## Calculated density and volume per atom of crystals of space group R-3m

For 12 crystals of space group R-3m, the density and volume per atom were calculated with PBE using VASP. The results are given in the table below. The mean atomic mass column was determined from the composition alone and did not depend on the calculations.

```
crystal   mean atomic mass (u)  density (g/cm³)  volume per atom (Å³)
Hf4C                     145.2            12.60                  19.1
SrNb                      90.3             5.69                  26.3
CsSc                      88.9             3.65                  40.5
Cd2Se3S                   82.3             5.35                  25.5
LuAg3O3                   78.1             7.77                  16.7
Ti2Te2S                   76.6             5.58                  22.8
RbNa3Te2                  68.3             3.06                  37.1
Sr4LiS2                   60.2             2.42                  41.2
Al3Ru2                    56.6             6.45                  14.6
MgBr                      52.1             3.01                  28.7
SrB                       49.2             3.77                  21.7
Si7Ge                     33.7             2.69                  20.8
```

- The volume per atom was largest for Sr4LiS2 (41.2 Å³) and smallest for Al3Ru2 (14.6 Å³).
- Crystals with a larger volume per atom generally had a lower density, although the trend was not strict.
- An exception was SrNb, whose volume per atom of 26.3 Å³ exceeded the 20.8 Å³ of Si7Ge, while its density of 5.69 g/cm³ was higher than the 2.69 g/cm³ of Si7Ge.
- The higher density of SrNb compared with Si7Ge, despite its larger volume per atom, is explained by the mean atomic mass: 90.3 u for SrNb against 33.7 u for Si7Ge.
- A further exception was found for Hf4C and Al3Ru2. Although the volume per atom of Hf4C was larger (19.1 Å³ vs. 14.6 Å³), its density of 12.60 g/cm³ was higher than the 6.45 g/cm³ of Al3Ru2.
- Because density is mean atomic mass over volume per atom, the heavier atoms of Hf4C (145.2 u on average, against 56.6 u for Al3Ru2) make it denser than Al3Ru2 despite its larger volume per atom.

With PBE, volumes usually come out slightly above measured values, and densities correspondingly slightly below.